Crystals that contain aluminium: computed band gaps

We calculated the band gaps of 19 crystals that contain aluminium. The method was HSE06, and the program was the unnamed code. The results are in the table. A prior relaxation with PBE supplied the crystal structures. Unlike the other columns, the mean atomic mass was not computed. It was derived from the formula.

| crystal | structure | mean atomic mass (u) | band gap (eV) |
|---|---|---|---|
| Al3GaO6 | R3 | 24.7 | 6.391 |
| LaYAl2O6 | R32 | 37.8 | 6.211 |
| LuYAl2O6 | P4/mmm | 41.4 | 4.478 |
| Sr4TaAlO8 | C2/m | 49.0 | 4.443 |
| ScAl2BiO6 | R3 | 40.4 | 4.126 |
| Sr4AlSbO8 | C2/m | 44.8 | 4.074 |
| AlGa2N3 | P6_3mc | 34.7 | 3.586 |
| AlGaIn2O6 | R3 | 42.2 | 3.515 |
| YAl3N4 | Cmmm | 28.2 | 2.884 |
| TaAlPb2O6 | Amm2 | 71.8 | 2.712 |
| InAlN2 | P4/nmm | 42.5 | 2.534 |
| AlGaCu2S4 | I-4 | 44.0 | 2.429 |
| CrAlCdS4 | Imma | 45.7 | 2.217 |
| AlGa2In2P5 | I-4m2 | 55.1 | 1.873 |
| Al2GaTe2S2 | Pm | 63.3 | 0.903 |
| Al5P3N2 | R3m | 25.6 | 0.664 |
| Al4PS3N | P-6m2 | 27.7 | 0.000 |
| Ti2AlN3 | P6_3mc | 27.5 | 0.000 |
| Zr4AlN3 | P6_3/mmc | 54.2 | 0.000 |

In these crystals, the band gap did not follow the mean atomic mass in any clear way. The 8 crystals that contain oxygen had a mean band gap of 4.494 eV. The others averaged 1.554 eV.